## Densities of states near the Fermi level in a set of crystals that contain cadmium

We calculated the densities of states near the Fermi level of 10 crystals that contain cadmium with LDA in GPAW 26.7.0, and the table collects the results. Before these calculations, the crystal structures had been relaxed with PBE. The mean atomic mass needs no calculation beyond the formula itself.

```
crystal	mean atomic mass (u)	DOS within 0.2 eV of the Fermi level (states/eV per atom)
Cd5Te4Se (C2/m)	115.1	0.34
In2CdSnO6 (P-6m2)	55.7	0.10
Cd3TeC (Pmmm)	95.4	0.25
Ca2Cd3Si (R-3m)	74.2	0.48
CdSb4 (P2_1/c)	119.9	0.09
CdCuGe2O6 (R3)	41.7	0.36
Rb2HfCdSe4 (P-6m2)	97.2	0.52
Cd3SeC (Pmmm)	85.6	0.14
Hf2Cd (I4/mmm)	156.5	0.71
BaSrCd4Sb4 (P2/m)	116.2	0.05
```

Hf2Cd has the highest density of states near the Fermi level in the table, 0.71 states/eV per atom, and BaSrCd4Sb4 the lowest, 0.05 states/eV per atom. In this table, the density of states near the Fermi level and the mean atomic mass show no clear relation.